Computed values of maximum shift of a host atom, outward shift of the neighbours and density of states near the Fermi level for point defects in crystals that contain aluminium

We start with 16 point defects in crystals that contain aluminium. Their maximum shift of a host atom, outward shift of the neighbours and density of states near the Fermi level were calculated with LDA in VASP 6.6.1, and the table shows the results.

```
crystal	crystal structure	defect	max. shift of a host atom (Å)	mean outward shift of neighbours (Å)	DOS within 0.4 eV of the Fermi level (states/eV per atom)
ZrHfAl4C5	R3m	C vacancy (site 5 of 5), cell of 32 atoms	0.48	0.09	0.1
Al3Rh2Ir	Cmmm	Al-on-Ir antisite, cell of 24 atoms	0.09	0.07	0.3
Al3NiPd	P3m1	Al-on-Pd antisite, cell of 30 atoms	0.15	0.04	0.2
HfAl2W3C2	P3m1	Hf-on-W antisite (site 3 of 3), cell of 32 atoms	0.08	0.03	0.4
AlIr	R-3m	Al-on-Ir antisite, cell of 32 atoms	0.07	0.02	0.5
Hf2Al3Au	R-3m	Al-on-Hf antisite, cell of 24 atoms	0.10	0.01	0.5
TiTaAl6	Cmmm	Ti-on-Al antisite (site 3 of 3), +1.5% biaxial strain in the (001) plane, cell of 32 atoms	0.05	0.00	0.4
AlAg	WC type	Al-on-Ag antisite, cell of 36 atoms	0.02	0.00	0.3
BaAl4	I4/mmm	Ba vacancy, +1.5% biaxial strain in the (001) plane, cell of 24 atoms	0.04	-0.02	0.3
Ta2NbAl9	C2/m	Ta vacancy, cell of 35 atoms	0.13	-0.03	0.2
MgAl2	P-3m1	Mg vacancy, cell of 26 atoms	0.06	-0.04	0.4
Al5W	P6_322	Al vacancy (site 1 of 3), cell of 47 atoms	0.10	-0.05	0.2
Al3CoAu	P3m1	Al vacancy (9-fold site), cell of 29 atoms	0.11	-0.07	0.3
Al8Co3	C2/m	Al vacancy (site 4 of 4), cell of 32 atoms	1.20	-0.10	0.4
Al6NiRu	P-6m2	Ni-on-Al antisite (next to 7 Al, 1 Ni and 3 Ru), cell of 32 atoms	0.29	-0.10	0.3
AlInSbP	R3m	Al-on-In antisite, cell of 28 atoms	0.13	-0.13	0.1
```

The outward shift of the neighbours ranges from -0.13 Å for the Al-on-In antisite in AlInSbP up to 0.09 Å for the C vacancy in ZrHfAl4C5. The outward shift of the neighbours and the maximum shift of a host atom seem to vary independently in this set of crystals, with no clear pattern linking them.